### Table of ionisation energy and minimum direct gap for films that contain boron

The table lists ionisation energy and minimum direct gap for 14 films that contain boron. All values are calculated with PBEsol in Quantum ESPRESSO. Crystal structures relaxed with PBE before these calculations.

```
crystal,crystal structure,film,ionisation energy (eV),minimum direct gap (eV)
BN(110),zinc blende,9.0 Å,6.70,2.61
ScB2N3(110),C2/m,7.6 Å,5.00,2.23
AlBN2(11-20),R3m,7.2 Å,4.90,1.93
BP(110),–,"10 Å, P at the surface",5.59,1.45
Al3B3SbN5(11-20),–,"9 Å, Sb at the surface",4.78,1.23
B2PN(11-20),R3m,5.8 Å,5.40,1.14
BSb(110),zinc blende,7.5 Å,4.78,0.98
Al2BAs3(11-20),P3m1,7.7 Å,5.20,0.91
B2AsN(010),Cm,8.4 Å,5.13,0.86
AlBAs2(11-20),–,"9 Å, As at the surface",4.95,0.84
B2SbP(11-20),P3m1,3.5 Å,5.17,0.81
AlB2AsP2(11-20),P3m1,7.0 Å,5.41,0.79
Al5B5As8P2(11-20),–,"9 Å, P at the surface",5.00,0.77
Al5B5Sb2As8(11-20),–,"9 Å, Sb at the surface",4.78,0.77
```

Here, knowing ionisation energy says little about minimum direct gap.